Calculated maximum zone-centre phonon frequency without LO shift, minimum optical phonon frequency, band gap and formation energy for crystals that contain oxygen

Each row gives one of 7 crystals that contain oxygen, with the maximum zone-centre phonon frequency without LO shift, minimum optical phonon frequency, band gap and formation energy calculated with LDA in CP2K 2026.2.

```json
[
  {"crystal": "Y2O3", "structure": "R-3c", "max. phonon at Γ, no LO shift (cm⁻¹)": 597.2, "min. optical phonon at Γ (cm⁻¹)": 160, "band gap (eV)": 4.4, "formation energy (eV/atom)": -3.889},
  {"crystal": "PbTiO3", "structure": "P4mm", "max. phonon at Γ, no LO shift (cm⁻¹)": 659.0, "min. optical phonon at Γ (cm⁻¹)": 80, "band gap (eV)": 1.5, "formation energy (eV/atom)": -2.588},
  {"crystal": "ScSbO4", "structure": "I4_1/amd", "max. phonon at Γ, no LO shift (cm⁻¹)": 812.5, "min. optical phonon at Γ (cm⁻¹)": 53, "band gap (eV)": 2.2, "formation energy (eV/atom)": -2.252},
  {"crystal": "PbZrO3", "structure": "P4mm", "max. phonon at Γ, no LO shift (cm⁻¹)": 579.3, "min. optical phonon at Γ (cm⁻¹)": -72, "band gap (eV)": 2.0, "formation energy (eV/atom)": -2.729},
  {"crystal": "Ti2SiO2", "structure": "I-4m2", "max. phonon at Γ, no LO shift (cm⁻¹)": 693.5, "min. optical phonon at Γ (cm⁻¹)": -76, "band gap (eV)": 0.0, "formation energy (eV/atom)": -1.721},
  {"crystal": "Zn2Sn3O5", "structure": "I4/mmm", "max. phonon at Γ, no LO shift (cm⁻¹)": 566.5, "min. optical phonon at Γ (cm⁻¹)": -352, "band gap (eV)": 0.0, "formation energy (eV/atom)": -1.157},
  {"crystal": "P2Se2O", "structure": "P4/nmm", "max. phonon at Γ, no LO shift (cm⁻¹)": 470.4, "min. optical phonon at Γ (cm⁻¹)": -368, "band gap (eV)": 0.0, "formation energy (eV/atom)": -0.217}
]
```

The band gap mostly falls as the formation energy rises across the table. ScSbO4 runs against this: its formation energy is higher than that of PbTiO3 (-2.252 eV/atom against -2.588 eV/atom), yet its band gap is larger (2.2 eV against 1.5 eV).

The band gaps from LDA are usually smaller than those found by measurement. In the table of phonon frequencies, a negative value denotes an imaginary frequency. Such a mode shows that the structure is not stable in this form.